**Computed elastic constant C13, elastic constant C33, density and Debye temperature for crystals that contain zinc**

The table lists the calculated elastic constant C13, elastic constant C33, density and Debye temperature of 8 crystals that contain zinc. All values were obtained with PBEsol in VASP 6.6.1.

| crystal | structure | C13 (GPa) | C33 (GPa) | density (g/cm³) | elastic Debye temperature (K) |
|---|---|---|---|---|---|
| ZnSiP2 | I-42d | 68.9 | 142.57 | 3.44 | 499.5 |
| MgZn2Cd3S6 | P3m1 | 46.0 | 116.35 | 4.21 | 263.4 |
| Zn5TeSeS3 | R3m | 40.2 | 129.90 | 4.86 | 297.2 |
| Zn2GeO4 | I-42d | 97.7 | 144.35 | 5.25 | 390.4 |
| RbZn4As3 | P4/mmm | 19.9 | 51.39 | 5.44 | 226.3 |
| ZnGa2Te4 | I-4 | 26.3 | 55.10 | 5.73 | 207.1 |
| Y3Zn2Pd | P4/mmm | 56.0 | 108.59 | 6.52 | 287.4 |
| HgZnTe2 | R3m | 29.6 | 79.79 | 6.94 | 168.9 |

Where the density is higher, the Debye temperature is mostly lower. One deviation from the trend is found when Zn2GeO4 is compared with MgZn2Cd3S6: with a higher density (5.25 g/cm³ against 4.21 g/cm³), Zn2GeO4 nevertheless has a Debye temperature that is higher (390.4 K against 263.4 K).